Calculated band gaps for crystals that contain zinc

This report covers 11 crystals that contain zinc. Their band gaps were obtained from PBE calculations carried out with GPAW 26.7.0. Unlike the other columns, the mean atomic mass needs no calculation. It follows from the formula.

<table>
<tr><th>crystal</th><th>mean atomic mass (u)</th><th>band gap (eV)</th></tr>
<tr><td>Zn4Hg4SeS7 (P3m1)</td><td>85.45</td><td>0.210</td></tr>
<tr><td>Hf2Zn3Rh3 (P4mm)</td><td>107.73</td><td>0.000</td></tr>
<tr><td>Ba2ZnBiAs (Ima2)</td><td>124.79</td><td>0.376</td></tr>
<tr><td>Mg3ZnO4 (P-43m)</td><td>25.29</td><td>2.670</td></tr>
<tr><td>ZnCd (WC type)</td><td>88.89</td><td>0.000</td></tr>
<tr><td>ZnSiN2 (R-3m)</td><td>30.37</td><td>2.147</td></tr>
<tr><td>Zn2Cu (cubic Laves)</td><td>64.77</td><td>0.000</td></tr>
<tr><td>Mg2Zn3Hg3S8 (P3m1)</td><td>68.94</td><td>0.480</td></tr>
<tr><td>Zn5HgTe6 (P3m1)</td><td>107.76</td><td>0.401</td></tr>
<tr><td>ZnBe5 (P6/mmm)</td><td>18.41</td><td>0.000</td></tr>
<tr><td>Mg2Zn2Te3Se (Pmm2)</td><td>80.14</td><td>1.359</td></tr>
</table>

For this set of crystals there is no obvious connection between the mean atomic mass and the band gap. The 3 crystals that contain magnesium have a mean band gap of 1.503 eV, the others one of 0.392 eV.